Computed values of volume per atom and density for crystals of space group R-3 that contain oxygen

For 11 crystals of space group R-3 that contain oxygen, the volume per atom and density were calculated with PET-OMAD-S, using UPET, and are given below. No calculation was needed for the mean atomic mass, which followed from the formula.

| crystal | volume per atom (Å³) | density (g/cm³) | mean atomic mass (u) |
|---|---|---|---|
| Li8ZrO6 | 8.8 | 3.049 | 16.18 |
| La3ScO6 | 16.2 | 5.720 | 55.77 |
| AgBiO3 | 14.5 | 8.385 | 72.97 |
| CaTi4P6O24 | 13.0 | 2.927 | 22.90 |
| YAlO3 | 11.2 | 4.860 | 32.78 |
| Li8TiO6 | 8.2 | 2.702 | 13.29 |
| Li8WO6 | 8.4 | 4.397 | 22.36 |
| Li8HfO6 | 8.7 | 4.183 | 22.00 |
| Li2TaPO6 | 8.9 | 5.984 | 32.18 |
| WTeO6 | 12.4 | 6.807 | 50.93 |
| AlCoO3 | 8.5 | 5.243 | 26.78 |

The mean atomic mass tended to follow the volume per atom. Crystals whose volume per atom was larger generally showed a higher mean atomic mass. One counterexample was Li8ZrO6, whose volume per atom of 8.8 Å³ was larger than that of Li8WO6, at 8.4 Å³. Its mean atomic mass, 16.18 u, was nevertheless lower than the 22.36 u found for Li8WO6. The calculated volume per atom was largest for La3ScO6 (16.2 Å³) and smallest for Li8TiO6 (8.2 Å³).